Calculated Young's modulus, elastic constant C11, elastic constant C13 and formation energy for crystals that contain selenium

What follows is a table of 10 crystals that contain selenium with their Young's modulus, elastic constant C11, elastic constant C13 and formation energy. None of the values is measured. All were calculated at the PET-OMAD-S+D3(BJ) level using UPET.

```
crystal	structure	Young's modulus (GPa)	C11 (GPa)	C13 (GPa)	formation energy (eV/atom)
LiInCd2Se4	I-42m	37	54	39.90	-0.6423
Cd5Te2Se2S	R3m	37	75	37.53	-0.4069
BiSb3Te2Se4	R3m	55	77	40.79	-0.2495
Al2SeS	P6_3mc	55	101	14.75	-0.7372
Zn4CdTe2Se3	R3m	56	88	37.78	-0.4276
Al4Se3S	P3m1	57	97	15.08	-0.6625
Al2SeS	P-6m2	58	101	13.34	-0.7388
LiGaSe2	P-3m1	65	114	26.56	-0.7973
Zn5Te2Se2S	R3m	69	105	38.69	-0.4980
W4Te3Se5	P3m1	113	208	24.45	-0.3552
```

There is a tendency here: where the elastic constant C11 is higher, the Young's modulus is mostly higher as well. Al2SeS (P6_3mc) does not fit this tendency: its elastic constant C11 is higher than that of Zn4CdTe2Se3 (101 GPa against 88 GPa), yet its Young's modulus is lower (55 GPa against 56 GPa). If we separate out the 3 crystals that contain cadmium, their mean Young's modulus is 43 GPa, against 67 GPa for the rest.